# Maximum zone-centre phonon frequency without LO shift and density across crystals of two elements

The table below collects the maximum zone-centre phonon frequency without LO shift and density for 12 crystals of two elements, computed with r2SCAN in VASP 6.6.1. The mean atomic mass column isn't a calculated result, since it simply follows from the formula.

```
crystal     structure  max. phonon at Γ, no LO shift (cm⁻¹)  density (g/cm³)  mean atomic mass (u)
PtBi        NiAs type                                 165.6           14.566                   202
AgW3            Fm-3m                                 169.1           16.852                   165
InHg             R-3m                                 119.8           10.081                   158
Hf2Cu          I4/mmm                                 162.9           12.618                   140
TaS         NiAs type                                 374.5           11.533                   107
Zr3Sn           Pm-3n                                 236.9            7.282                    98
Cu3Ir           Fm-3m                                 221.7           12.863                    96
FePd           P4/mmm                                 247.6            9.832                    81
AlTc2          I4/mmm                                 347.6            8.869                    74
Ti2N         I4_1/amd                                 630.0            4.810                    37
Ca2Si            Pnma                                 269.6            2.168                    36
Li2O     antifluorite                                 513.5            2.085                    10
```

On the whole, maximum zone-centre phonon frequency without LO shift and mean atomic mass pull in opposite directions, in the sense that crystals whose maximum zone-centre phonon frequency without LO shift is higher mostly have a lower mean atomic mass. Take TaS and FePd, though. The maximum zone-centre phonon frequency without LO shift of TaS is higher, 374.5 cm⁻¹ to 247.6 cm⁻¹, but its mean atomic mass, at 107 u, is higher than the 81 u of FePd. If you put PtBi next to InHg, you see the tendency fail again. The maximum zone-centre phonon frequency without LO shift of PtBi is higher (165.6 cm⁻¹ against 119.8 cm⁻¹), but its mean atomic mass (202 u) is higher than that of InHg (158 u). Of all the crystals here, Ti2N gives the highest maximum zone-centre phonon frequency without LO shift, 630.0 cm⁻¹, and InHg the lowest maximum zone-centre phonon frequency without LO shift, 119.8 cm⁻¹.